## Crystals that contain ruthenium compared by elastic constant C11, bulk modulus and transverse speed of sound

Below are elastic constant C11, bulk modulus and transverse speed of sound of 13 crystals that contain ruthenium, calculated with PET-OMat-S using UPET. Only the mean atomic mass is not a calculated value. It follows from the formula.

| crystal | C11 (GPa) | mean atomic mass (u) | bulk modulus (GPa) | transverse speed of sound (km/s) |
|---|---|---|---|---|
| Li3PdRu3O8 (R-3m) | 155.87 | 37.23 | 101 | 2.0 |
| Co2RuSi6 (P-3m1) | 212.16 | 43.05 | 153 | 3.2 |
| NiRuSi4 (P4/mmm) | 218.13 | 45.35 | 152 | 2.9 |
| Ca2TiRuO6 (P4/mmm) | 275.07 | 32.51 | 174 | 4.2 |
| Nb3V3Ru2 (R3m) | 299.46 | 79.21 | 210 | 2.9 |
| Al4RhRu3 (Im-3m) | 299.91 | 64.26 | 194 | 3.6 |
| NbRuMo2 (Heusler) | 320.87 | 96.47 | 223 | 2.9 |
| NbRu2 (cubic Laves) | 331.27 | 98.35 | 249 | 2.8 |
| TiTaRhRu (P4mm) | 334.80 | 108.20 | 215 | 2.5 |
| Ru5Mo3 (R32) | 351.23 | 99.15 | 264 | 2.2 |
| Ni3PtRu4 (P4/mmm) | 370.20 | 96.93 | 248 | 3.0 |
| TiRu (CsCl type) | 400.69 | 74.47 | 206 | 3.6 |
| RuMoSi (P-62m) | 403.18 | 75.03 | 242 | 3.4 |

A higher mean atomic mass usually goes with a higher bulk modulus. An exception: TiTaRhRu has a higher mean atomic mass than Ni3PtRu4 (108.20 u, 96.93 u), and still its bulk modulus is lower (215 GPa, 248 GPa).

Split the table: the 3 crystals that contain molybdenum average 243 GPa in bulk modulus, the others 190 GPa. Ru5Mo3 tops the table in bulk modulus with 264 GPa, while Li3PdRu3O8 sits at the bottom with 101 GPa.